## Effective electron mass, effective hole mass and minimum direct gap of crystals of four elements

Below are the effective electron mass, effective hole mass and minimum direct gap of 11 crystals of four elements. They were calculated with PBE+D3(BJ). The program was Quantum ESPRESSO.

\begin{tabular}{lrrr}
\hline
crystal & electron mass (mₑ) & hole mass (mₑ) & minimum direct gap (eV) \\
\hline
LiS2ClO2 (Imm2) & 2.2 & 1.55 & 2.15 \\
CuPH2O2 (C2/m) & 0.9 & 4.07 & 1.24 \\
LiSbNF (R3m) & 0.7 & 1.65 & 2.20 \\
LiPNF (R3m) & 0.6 & 1.58 & 2.15 \\
Al2B4PN5 (Amm2) & 0.5 & 1.13 & 0.99 \\
Na2Be2SbAs (P-6m2) & 0.5 & 0.31 & 1.16 \\
Sb4S4I3Br (Pm) & 0.4 & 1.08 & 1.49 \\
GaIn2Se2S (Cm) & 0.1 & 0.21 & 0.62 \\
BiSbTeSe2 (R-3m) & 0.1 & 0.13 & 0.31 \\
GaIn3Se3S (Cm) & 0.1 & 0.18 & 0.50 \\
In8TeSe6S (R3m) & 0.1 & 0.12 & 0.32 \\
\hline
\end{tabular}

The table shows a tendency. The effective hole mass mostly grows with the minimum direct gap. Compare LiS2ClO2 with CuPH2O2. The minimum direct gap is larger for LiS2ClO2 (2.15 eV against 1.24 eV). The effective hole mass is smaller for LiS2ClO2 (1.55 mₑ against 4.07 mₑ). This runs against the tendency.